For 7 crystals of space group Amm2, I give the volume per atom, Poisson's ratio and formation energy below. These are calculated values, obtained with SevenNet-l3i5 as implemented in SevenNet. The mean atomic mass is not a calculated result. It follows directly from the formula.

| crystal | mean atomic mass (u) | volume per atom (Å³) | Poisson's ratio | formation energy (eV/atom) |
|---|---|---|---|---|
| Zn3GaNi3Sb | 70 | 14.1 | 0.4117 | -0.112 |
| In4SbP3 | 84 | 28.9 | 0.2668 | -0.170 |
| B4SbP3 | 32 | 13.2 | 0.2860 | -0.183 |
| Ga4SbP3 | 62 | 22.8 | 0.2679 | -0.304 |
| Al4SbP3 | 40 | 22.9 | 0.2827 | -0.471 |
| Hf2Co4SiGe3 | 84 | 14.3 | 0.3890 | -0.546 |
| ScTaPb2O6 | 74 | 14.2 | 0.3188 | -2.354 |

For Poisson's ratio, the range runs from 0.2668 for In4SbP3 up to 0.4117 for Zn3GaNi3Sb. As a rule, the Poisson's ratio is lower where the volume per atom is larger, with some exceptions. I note an exception in Hf2Co4SiGe3 and B4SbP3. The volume per atom is 14.3 Å³ for Hf2Co4SiGe3 and 13.2 Å³ for B4SbP3, and the Poisson's ratio is 0.3890 and 0.2860, so the Poisson's ratio of Hf2Co4SiGe3 is higher.